## Calculated distance to the site's neighbours and density of states near the Fermi level of point defects in crystals that contain gold

For 20 point defects in crystals that contain gold, the table gives the distance to the site's neighbours and density of states near the Fermi level. These are calculated values, obtained with PBEsol in the unnamed code.

| crystal | crystal structure | defect | mean distance to neighbours (Å) | DOS within 0.4 eV of the Fermi level (states/eV per atom) |
|---|---|---|---|---|
| Ti3Au | Pm-3n | 12.5% Ni | 2.7588 | 1.1 |
| Ta3Au | Pm-3n | Cu-doped, cell of 32 atoms | 2.8193 | 1.1 |
| LaAu | Cmcm | Li-doped, −0.5% biaxial strain in the (001) plane, cell of 24 atoms | 3.1557 | 0.9 |
| FeAu7 | I4/mmm | V-doped, cell of 32 atoms | 2.8775 | 0.7 |
| AgAu2Pt3 | C2 | 8.33% Li | 2.7915 | 0.7 |
| TiAu2 | I4/mmm | Cd-doped, cell of 27 atoms | 2.8331 | 0.7 |
| Ni4CuAuSn2 | R-3m | 25% Co | 2.7905 | 0.7 |
| LiGaAu | half-Heusler | 12.5% Cu | 2.5722 | 0.4 |
| AuPdSn8 | C222 | Sb-doped, cell of 30 atoms | 2.9311 | 0.4 |
| MgAu2Sn2Pb | R3m | 25% Ge | 2.7431 | 0.4 |
| Zn6Ni5Au | Pmmm | Al-doped, cell of 24 atoms | 2.5995 | 0.4 |
| Cu3AuSn4 | P-3m1 | Mn-doped, cell of 32 atoms | 2.6634 | 0.4 |
| NbAu2 | P6/mmm | Ti-doped, cell of 27 atoms | 2.9577 | 0.4 |
| AuSn | NiAs type | Na-doped, cell of 32 atoms | 2.9593 | 0.3 |
| CuAu5Sn6 | P-3m1 | 6.67% Zn | 2.7788 | 0.3 |
| CuAu2Sn3 | P-3m1 | Pb-doped, cell of 36 atoms | 2.8556 | 0.3 |
| AgAu3 | Cu3Au type | Cu-doped, cell of 32 atoms | 2.8336 | 0.3 |
| Mg4Ag3Au | Im-3m | Sn-doped, cell of 32 atoms | 2.9017 | 0.3 |
| Cr2GaAuO4 | C2/m | 12.5% Rh, −1% biaxial strain in the (001) plane | 2.0196 | 0.2 |
| Zn5Au | P-62m | 6.67% Al | 2.7533 | 0.2 |

The distance to the site's neighbours is largest for Li-doped LaAu, at 3.1557 Å, and smallest for Cr2GaAuO4 with 12.5% Rh, at 2.0196 Å. If we sort the crystals by density of states near the Fermi level, their distance to the site's neighbours follows no clear pattern.